Unnamed-code calculations with PBE gave the shear modulus and band gap of the 15 crystals that contain nitrogen set out in the table.

| crystal | shear modulus (GPa) | band gap (eV) |
|---|---|---|
| ZrTiN2O (Cc) | 85.68 | 1.665 |
| ScAl2InN4 (P3m1) | 66.46 | 1.618 |
| MgSiN2 (P3m1) | 81.45 | 1.483 |
| Sc3Ga2N5 (C2/m) | 117.30 | 1.173 |
| ScIn2N3 (Cmc2_1) | 48.85 | 0.997 |
| AlGa6N7 (C2/m) | 146.52 | 0.780 |
| Ge2SnN4 (R3m) | 117.51 | 0.716 |
| Ca2Mg4As3N (Cm) | 30.38 | 0.560 |
| Sr3AlN3 (P6_3/m) | 33.66 | 0.510 |
| ScIn5N6 (Pmm2) | 49.32 | 0.230 |
| LaY4N5 (R-3m) | 105.15 | 0.208 |
| Ga2PN (P3m1) | 54.40 | 0.000 |
| Ta2N (P-31m) | 150.21 | 0.000 |
| GaInAs2N4 (P3m1) | 26.95 | 0.000 |
| GaIn3N4 (P-43m) | 60.71 | 0.000 |

For shear modulus, the extremes are Ta2N at 150.21 GPa and GaInAs2N4 at 26.95 GPa, the former being the highest and the latter the lowest in the set. Shear modulus and band gap do not appear to be connected in any clear way across these crystals.